For 8 crystals of space group P-3 that contain oxygen, the table gives the band gaps as PBE calculations in CP2K 2026.2 yield them. A prior relaxation with PBEsol supplies the crystal structures for these calculations. We derive the mean atomic mass from the formula rather than from the calculations.

| crystal | band gap (eV) | mean atomic mass (u) |
|---|---|---|
| Cs2Sn2Pb2O7 | 2.951 | 79.20 |
| Rb2Sn2Pb2O7 | 2.824 | 71.90 |
| BaAl2Si2O8 | 5.112 | 28.88 |
| BaGa2Si2O8 | 4.285 | 35.46 |
| BaIn2Si2O8 | 3.203 | 42.39 |
| K2TeO3 | 3.447 | 42.30 |
| BaSc2Si2O8 | 4.669 | 31.65 |
| Na2TeO3 | 3.187 | 36.93 |

Of all entries, BaAl2Si2O8 shows the largest band gap (5.112 eV), while Rb2Sn2Pb2O7 shows the smallest (2.824 eV). A larger band gap usually goes with a lower mean atomic mass, although the trend is not strict. One exception involves Cs2Sn2Pb2O7 and Rb2Sn2Pb2O7. Although Cs2Sn2Pb2O7 has the larger band gap, with 2.951 eV against 2.824 eV, its mean atomic mass of 79.20 u is higher than that of Rb2Sn2Pb2O7, 71.90 u. Calculations of this kind do not show whether all of these crystals can be made, and some of them exist only on paper.